**Table of elastic constant C13, transverse speed of sound and shear modulus for crystals that contain iron**

The following data cover 12 crystals that contain iron. Their elastic constant C13, transverse speed of sound and shear modulus were calculated with EAM, using LAMMPS.

| crystal | C13 (GPa) | transverse speed of sound (km/s) | shear modulus (GPa) |
|---|---|---|---|
| FeCoNiPt (P4mm) | 170.45 | 1.907 | 47 |
| FeCo2Pd (P4/mmm) | 147.85 | 2.399 | 54 |
| FeCo2Pt (P4/mmm) | 170.03 | 1.937 | 48 |
| FeCoPd (I4mm) | 160.43 | 2.150 | 45 |
| FeCoNi2 (P4/mmm) | 141.23 | 2.712 | 64 |
| FeNi5Pt2 (P4/mmm) | 179.63 | 2.189 | 64 |
| FeNiPdPt (R3m) | 117.33 | 2.058 | 56 |
| Fe2PdPt (P4/mmm) | 178.39 | 2.049 | 55 |
| Fe3Pd2Pt (P4/mmm) | 166.18 | 2.161 | 56 |
| Fe2Pd3Pt3 (P4mm) | 200.31 | 2.153 | 70 |
| Fe9CoPd2 (P4/mmm) | 156.45 | 2.829 | 71 |
| FeCo4Ni4 (I4/mmm) | 149.25 | 2.788 | 68 |

There is a general tendency for a higher shear modulus to be accompanied by a higher transverse speed of sound. Fe2Pd3Pt3 is an exception: its shear modulus is higher than that of FeCo2Pd (70 GPa against 54 GPa), yet its transverse speed of sound is lower (2.153 km/s against 2.399 km/s).

The comparison of FeCo2Pt with FeCoPd gives a further exception. The shear modulus is 48 GPa for FeCo2Pt and 45 GPa for FeCoPd, so FeCo2Pt has the higher shear modulus, yet its transverse speed of sound of 1.937 km/s is lower than the value of 2.150 km/s for FeCoPd. Of the crystals listed, Fe9CoPd2 has the highest transverse speed of sound (2.829 km/s) and FeCoNiPt the lowest transverse speed of sound (1.907 km/s).